The table below lists the outward shift of the neighbours, defect formation energy and maximum shift of a host atom of 10 aluminium vacancies, all calculated with PBE in VASP.

```
crystal    crystal structure                                                                 defect  mean outward shift of neighbours (Å)  defect formation energy (eV)  max. shift of a host atom (Å)
Al2InP3                 P3m1                             Al vacancy (site 2 of 2), cell of 23 atoms                                   0.1                         4.661                          0.115
ZrHfAl4C5                R3m                             Al vacancy (site 3 of 4), cell of 32 atoms                                   0.0                         6.074                          0.137
AlCo                  P4/mmm  Al vacancy, −0.5% biaxial strain in the (001) plane, cell of 31 atoms                                   0.0                         3.088                          0.042
Al6GaBP8               P-42m                             Al vacancy (site 2 of 3), cell of 31 atoms                                  -0.1                         4.616                          0.150
AlGaCu2O4              P-3m1                                           Al vacancy, cell of 31 atoms                                   0.2                         9.160                          0.171
NbAlO4                  Cmmm    Al vacancy, +2% biaxial strain in the (001) plane, cell of 23 atoms                                   0.2                        11.478                          0.350
Al5GaN6                   R3                             Al vacancy (site 3 of 3), cell of 47 atoms                                   0.2                         9.072                          0.234
NbAl10W                 P312                             Al vacancy (site 4 of 5), cell of 35 atoms                                   0.0                         2.346                          0.137
InAlN2                  P3m1                             Al vacancy (site 1 of 3), cell of 35 atoms                                   0.4                         8.293                          0.463
Al8AsP7                  R3m                             Al vacancy (site 5 of 8), cell of 47 atoms                                   0.0                         5.125                          0.040
```

As a rule of thumb for this set, the larger the maximum shift of a host atom, the larger the outward shift of the neighbours, with some exceptions. The trend does not hold for the Al vacancy in Al6GaBP8 and the Al vacancy in Al2InP3. The Al vacancy in Al6GaBP8 has a larger maximum shift of a host atom than the Al vacancy in Al2InP3 (0.150 Å and 0.115 Å). Its outward shift of the neighbours of -0.1 Å is still smaller than the 0.1 Å of the Al vacancy in Al2InP3. At the upper end of the maximum shift of a host atom range is the Al vacancy in InAlN2, with 0.463 Å. At the lower end is the Al vacancy in Al8AsP7, with 0.040 Å.